## Crystals that contain sulfur: density and mean nearest-neighbour distance

Calculated with rVV10+SOC in the unnamed code: density and mean nearest-neighbour distance of 6 crystals that contain sulfur. Mean atomic mass is a property of the formula, not a result of these runs.

```
crystal              density (g/cm³)  mean atomic mass (u)  mean nearest-neighbour distance (Å)
Pb4Se3S (Pm-3m)                 7.72                 137.2                                3.091
Pb2SeS (P4/mmm)                 7.58                 131.4                                3.065
Pb4SeS3 (Pm-3m)                 7.43                 125.5                                3.038
PbS (rock salt)                 7.28                 119.6                                3.010
Ba2HfSe2S2 (I4/mmm)             5.48                  96.5                                2.769
Mg3ZnHg2S6 (P3m1)               4.26                  61.0                                2.462
```

Density and mean nearest-neighbour distance put the crystals in one and the same order. Of all entries, Pb4Se3S shows the largest mean nearest-neighbour distance (3.091 Å) and Mg3ZnHg2S6 the smallest (2.462 Å).